# Crystals that contain selenium compared by elastic constant C11, Poisson's ratio and volume per atom

Each row is one of 8 crystals that contain selenium. The columns give elastic constant C11, Poisson's ratio and volume per atom. Every value was calculated with PBE+D3(BJ), using VASP 6.6.1.

<table>
<tr><th>crystal</th><th>structure</th><th>C11 (GPa)</th><th>Poisson's ratio</th><th>volume per atom (Å³)</th></tr>
<tr><td>BiSbTe2Se</td><td>R3m</td><td>83</td><td>0.240</td><td>30.7</td></tr>
<tr><td>Sb2Te2Se</td><td>R3m</td><td>85</td><td>0.241</td><td>29.5</td></tr>
<tr><td>Sn2TeSeS2</td><td>P3m1</td><td>83</td><td>0.299</td><td>25.1</td></tr>
<tr><td>HfSe2</td><td>P6_3mc</td><td>118</td><td>0.245</td><td>24.6</td></tr>
<tr><td>GeSnSe4</td><td>P-3m1</td><td>106</td><td>0.288</td><td>23.7</td></tr>
<tr><td>Sn3SeS5</td><td>P3m1</td><td>122</td><td>0.237</td><td>23.0</td></tr>
<tr><td>ZrTiSe4</td><td>P-3m1</td><td>108</td><td>0.209</td><td>22.3</td></tr>
<tr><td>HfTaSe3S</td><td>P3m1</td><td>125</td><td>0.203</td><td>21.8</td></tr>
</table>

The trend is negative. A higher elastic constant C11 usually comes with a smaller volume per atom. Sb2Te2Se goes against this trend. Its elastic constant C11 is higher than that of Sn2TeSeS2, 85 GPa against 83 GPa. Yet its volume per atom is larger, 29.5 Å³ against 25.1 Å³. The volume per atom spans from 21.8 Å³ for HfTaSe3S to 30.7 Å³ for BiSbTe2Se. Of the crystals listed, 3 contain tellurium. On average, their volume per atom is 28.4 Å³. For the others it is 23.1 Å³.

Whether each crystal can be made is not shown here. Some are purely hypothetical.